**The mean nearest-neighbour distance and surface energy of films that contain cadmium from calculation**

Calculations with the chgnet package at the CHGNet 0.3.0 level supply the mean nearest-neighbour distance and surface energy of the 13 films that contain cadmium assembled in the table.

```
crystal           crystal structure   film  mean nearest-neighbour distance (Å)  surface energy (J/m²)
Mg3Cd(10-11)               P6_3/mmc  7.4 Å                                3.050                   0.37
Sc4CdPb(11-20)                P-6m2  7.5 Å                                3.002                   0.62
Sr2CdPt2(100)                  Immm  9.1 Å                                2.842                   0.52
MgCdTe2(11-20)                 P3m1  9.2 Å                                2.752                   0.14
Mg2Zn2CdTe5(010)               Imm2  6.7 Å                                2.685                   0.14
Zn2CdTe3(11-20)                P3m1  8.9 Å                                2.651                   0.07
CdHgTeS(11-20)                 P3m1  4.4 Å                                2.563                   0.05
MgCdHg3S5(100)                 Imm2  8.3 Å                                2.489                   0.17
Zn2CdS3(100)                  I-4m2  5.9 Å                                2.348                   0.31
CdO(001)                   P4_2/mnm  3.6 Å                                2.081                   0.62
ZnCdO2(11-20)                   R3m  6.9 Å                                1.990                   0.49
TaVCdO6(010)                     Cm  5.5 Å                                1.840                   0.51
CaCd2C3N6(010)                 C2/m  5.3 Å                                1.491                   0.24
```

The mean nearest-neighbour distances do not follow the surface energies in any recognisable way across these crystals. A mean surface energy of 0.10 J/m² is found for the 4 crystals that contain tellurium, whereas the others reach an average of 0.43 J/m².